### Crystals of three elements and their calculated volume per atom and density

Listed below are the volume per atom and density of 12 crystals of three elements. The numbers come from calculations with r2SCAN+rVV10 as the method and the unnamed code as the code. The mean atomic mass in the table is not a calculated result but follows directly from the formula.

| crystal | volume per atom (Å³) | mean atomic mass (u) | density (g/cm³) |
|---|---|---|---|
| Hf2PbN4 (Pmm2) | 16.09 | 88.6 | 9.142 |
| ZrPbI6 (P4/mmm) | 33.78 | 132.5 | 6.512 |
| ZrSi2Sb4 (I422) | 25.52 | 90.6 | 5.898 |
| Tl2PbCl4 (P4/mmm) | 32.34 | 108.3 | 5.559 |
| Be2Sb3P (Cm) | 20.98 | 69.0 | 5.466 |
| BeCu2O2 (I4/mmm) | 10.53 | 33.6 | 5.301 |
| Be2TeSe4 (I4/mmm) | 23.45 | 65.9 | 4.668 |
| ZrSn2O4 (I-4) | 21.52 | 56.1 | 4.328 |
| SiGeS4 (Cmmm) | 18.49 | 38.2 | 3.427 |
| SrSiH6 (R-3m) | 9.61 | 15.2 | 2.631 |
| ScAlH6 (R-3) | 7.22 | 9.7 | 2.243 |
| ScAlH6 (Fm-3m) | 11.90 | 9.7 | 1.361 |

No crystal here exceeds ZrPbI6 in volume per atom, which reaches 33.78 Å³, and none falls below ScAlH6 (R-3), which comes to 7.22 Å³. As a rule, where the volume per atom is larger, the mean atomic mass is higher too. The volume per atom of ZrSn2O4 is larger than that of Hf2PbN4, 21.52 Å³ compared with 16.09 Å³, and still its mean atomic mass is lower: 56.1 u for ZrSn2O4, 88.6 u for Hf2PbN4.